Calculated mean nearest-neighbour distance and minimum optical phonon frequency of crystals with the Heusler structure that contain silver

Here the calculated mean nearest-neighbour distance and minimum optical phonon frequency are shown for 7 crystals with the Heusler structure that contain silver. The values come from PET-MAD-S 1.6 calculations carried out in UPET.

| crystal | mean nearest-neighbour distance (Å) | min. optical phonon at Γ (cm⁻¹) |
|---|---|---|
| Mg2AgSb | 3.0102 | 50.78 |
| CdAg2Sn | 2.9684 | 61.75 |
| LiAg2Pb | 2.9415 | 68.30 |
| Mg2CdAg | 2.9145 | 79.27 |
| ZnAg2Sn | 2.9003 | 68.84 |
| LiAg2Sn | 2.8641 | 85.26 |
| Zn2AgAu | 2.7238 | 90.23 |

Looking at the mean nearest-neighbour distance column, Mg2AgSb comes out on top with 3.0102 Å and Zn2AgAu at the bottom with 2.7238 Å. In this table, a larger mean nearest-neighbour distance mostly goes along with a lower minimum optical phonon frequency. This does not hold for Mg2CdAg and ZnAg2Sn. Although Mg2CdAg has the larger mean nearest-neighbour distance of the two (2.9145 Å against 2.9003 Å), its minimum optical phonon frequency is higher, at 79.27 cm⁻¹ against 68.84 cm⁻¹.